The following table contains calculated values of density and mean nearest-neighbour distance for 16 crystals of space group P6/mmm. The calculations were carried out in SevenNet with SevenNet-0. It should be kept in mind that the mean atomic mass follows from the formula and is not a result of the calculations.

\begin{tabular}{lrrr}
\hline
crystal & mean atomic mass (u) & density (g/cm³) & mean nearest-neighbour distance (Å) \\
\hline
Zn4NiCu & 64 & 8.088 & 2.476 \\
Na3N & 21 & 1.661 & 2.488 \\
LaNi5 & 72 & 8.423 & 2.520 \\
LaCo5 & 72 & 8.258 & 2.536 \\
Li3As & 24 & 1.822 & 2.537 \\
WSi2 & 80 & 9.360 & 2.541 \\
GdCu5 & 79 & 8.689 & 2.580 \\
La2Zn3Ni4Ge3 & 77 & 7.560 & 2.622 \\
CeGa2 & 93 & 6.890 & 2.736 \\
LaIr5 & 183 & 16.741 & 2.742 \\
CaPd5 & 95 & 8.532 & 2.762 \\
LaPt5 & 186 & 16.130 & 2.796 \\
RhPb & 155 & 11.900 & 2.821 \\
SrAu5 & 179 & 13.441 & 2.933 \\
RbAu5 & 178 & 12.798 & 2.937 \\
Sb & 122 & 6.977 & 3.092 \\
\hline
\end{tabular}

As a rule, crystals with a larger mean nearest-neighbour distance are seen to have a higher mean atomic mass as well, although there are exceptions. Not all crystals follow the trend, as Sb and LaIr5 show. The mean nearest-neighbour distance is larger for Sb (3.092 Å versus 2.742 Å), but the mean atomic mass of Sb, 122 u, is lower than that of LaIr5, 183 u. A second case of this kind is given by RbAu5 and LaPt5. The mean nearest-neighbour distance is 2.937 Å for RbAu5 and 2.796 Å for LaPt5, so it is larger for RbAu5. The mean atomic mass, however, is 178 u for RbAu5 and 186 u for LaPt5, which means that it is lower for RbAu5.